## Computed distance to the site's neighbours and change in volume per atom for point defects in crystals that contain lithium

Below are SevenNet-0 values of distance to the site's neighbours and change in volume per atom for 14 point defects in crystals that contain lithium, all calculated with SevenNet 0.13.0.

| crystal | crystal structure | defect | mean distance to neighbours (Å) | change in volume (%) |
|---|---|---|---|---|
| LiHF2 | R-3m | O-doped, cell of 32 atoms | 1.01 | 0.16 |
| LiO | P6_3/mmc | N-doped, cell of 32 atoms | 1.38 | 0.35 |
| Li2AgF4 | C2/c | 12.5% Mg | 2.01 | 1.65 |
| LiNiO2 | I4_1/amd | Mg-doped, cell of 32 atoms | 2.04 | 1.73 |
| Li2TaNbO6 | R3 | N-doped, cell of 40 atoms | 2.18 | 0.98 |
| Li3AlGa2O6 | C2/m | Ni-doped, cell of 48 atoms | 2.20 | 1.35 |
| LiH | I4/mmm | Pb-doped, −1% biaxial strain in the (001) plane, cell of 54 atoms | 2.24 | 3.06 |
| Li2GaPTe | P4/mmm | 12.5% Si | 2.38 | −0.39 |
| LiF | I4/mmm | Hg-doped, +0.5% biaxial strain in the (001) plane, cell of 32 atoms | 2.53 | 13.33 |
| Na2LiSc3S6 | P2/m | Zr-doped, cell of 24 atoms | 2.64 | 0.24 |
| LiAgCl2 | C2/m | Cd-doped, cell of 32 atoms | 2.66 | 1.30 |
| LiGaTe2 | I-42d | Ge-doped, cell of 40 atoms | 2.69 | 0.19 |
| Li2Se | antifluorite | Cl-doped, cell of 48 atoms | 2.78 | 1.41 |
| Li3Sb | P6_3/mmc | 16.7% Hg | 2.96 | 3.81 |

Values of distance to the site's neighbours range from 1.01 Å for O-doped LiHF2 to 2.96 Å for Li3Sb with 16.7% Hg. Within these crystals, the distance to the site's neighbours gives little guide to the change in volume per atom. The 3 crystals that contain fluorine have a mean distance to the site's neighbours of 1.85 Å, the others one of 2.38 Å.